Calculations with PBE+D3(BJ) in CP2K provide the minimum direct gap and ionisation energy of the 11 films with (11-20) faces compiled below. The calculations used structures previously relaxed with PBEsol.

```
crystal,crystal structure,film,minimum direct gap (eV),ionisation energy (eV)
MgZnO2(11-20),–,"8 Å, Zn at the surface",2.1,5.5
Cd2HgSeS2(11-20),P3m1,8.4 Å,1.3,5.7
Si2GeC(11-20),P3m1,3.4 Å,0.6,4.9
GaAlN2(11-20),P3m1,6.3 Å,2.3,5.9
InCuSe2(11-20),P3m1,6.1 Å,0.8,5.0
AlGaO3(11-20),R3c,7.3 Å,2.3,7.1
In2SbAs(11-20),R3m,11.2 Å,0.6,4.6
Zn3CdO4(11-20),P3m1,4.9 Å,1.4,5.9
MgZn3O4(11-20),R3m,6.4 Å,1.7,5.8
Mg2AsI(11-20),R3m,11.0 Å,1.3,5.0
Al3AsP2(11-20),P3m1,9.8 Å,1.0,5.5
```

Crystals with a higher ionisation energy tend to have a larger minimum direct gap. Zn3CdO4(11-20) and MgZnO2(11-20) depart from this tendency. Zn3CdO4(11-20) has the higher ionisation energy (5.9 eV against 5.5 eV), yet its minimum direct gap (1.4 eV) is smaller than that of MgZnO2(11-20) (2.1 eV).